The table below lists the minimum direct gap, density and lattice parameter a of 10 crystals with the fluorite structure, all calculated with r2SCAN in GPAW 26.7.0.

```
crystal  minimum direct gap (eV)  density (g/cm³)  a (Å)
TiO2                         2.2             4.79  4.802
CeO2                         2.3             7.09  5.443
SrI2                         3.6             4.36  8.042
CdF2                         4.2             6.40  5.385
HfO2                         4.3            10.80  5.059
ZrO2                         4.3             6.24  5.080
ZnF2                         4.9             5.52  4.991
PbF2                         5.0             7.87  5.914
SrBr2                        5.0             4.04  7.408
BeF2                         8.5             3.36  4.530
```

In this set of crystals, knowing the density tells us little about the lattice parameter a.